This exercise uses calculated data for 9 crystals with the Heusler structure. The table gives Fermi velocity, net spin moment per atom and degree of spin polarisation near the Fermi level, obtained with PW91 in GPAW 26.7.0. The mean atomic mass is not a calculated result. It follows directly from the chemical formula.

```
crystal  mean atomic mass (u)  mean Fermi velocity (×10⁵ m/s)  net moment per atom (μB)  degree of spin polarisation (%)
TiAl2Co                  40.2                            1.86                       0.3                               76
NbMn2Al                  57.4                            2.27                       0.5                               97
MnInCu2                  74.2                            7.60                       0.9                               12
MnRh2Sn                  94.9                            4.20                       1.2                               10
Mg2MnIn                  54.6                            5.22                       0.9                               47
MnNi2Ge                  61.2                            4.05                       1.0                               24
Mn2AlW                   80.2                            2.29                       0.2                               66
MnInNi2                  71.8                            4.68                       1.1                               34
NbMnRu2                  87.5                            3.42                       1.0                               67
```

There is a general trend between the degree of spin polarisation near the Fermi level and the Fermi velocity. It is not strict, but a higher degree of spin polarisation near the Fermi level mostly means a lower Fermi velocity. Mg2MnIn and MnRh2Sn run against this tendency. Although Mg2MnIn has the higher degree of spin polarisation near the Fermi level (47 %, compared with 10 % for MnRh2Sn), its Fermi velocity of 5.22 ×10⁵ m/s is higher than the 4.20 ×10⁵ m/s of MnRh2Sn.